### Density and mean nearest-neighbour distance, calculated for crystals that contain aluminium

Using rigid-ion Morse in LAMMPS, the density and mean nearest-neighbour distance were calculated for 9 crystals that contain aluminium, and the results are tabulated below.

| crystal | structure | density (g/cm³) | mean nearest-neighbour distance (Å) |
|---|---|---|---|
| Al2O3 | Cmcm | 4.159 | 1.8308 |
| LiAlSiGeO6 | C2 | 3.715 | 1.6923 |
| AlCuSn2O6 | R3 | 6.799 | 1.9552 |
| LiAlO2 | I4_1/amd | 3.514 | 1.8744 |
| MgZrAl2O6 | Pmma | 4.567 | 1.9195 |
| MgAl2O4 | Cmcm | 3.967 | 1.8905 |
| Ca4Al6O13 | I-43m | 2.620 | 1.8514 |
| MgZrAl2O6 | R32 | 4.631 | 1.9172 |
| ScAlCu2O4 | P-6m2 | 4.818 | 1.8917 |

As a tendency, a higher density goes with a larger mean nearest-neighbour distance. For Al2O3 and LiAlO2 the order is different: Al2O3 has the higher density (4.159 g/cm³ versus 3.514 g/cm³), while its mean nearest-neighbour distance (1.8308 Å) is smaller than that of LiAlO2 (1.8744 Å). The mean nearest-neighbour distance of AlCuSn2O6 is the largest in the table, at 1.9552 Å, and that of LiAlSiGeO6 the smallest, at 1.6923 Å. These results say nothing about whether every crystal listed can be made, and some of them exist only on paper.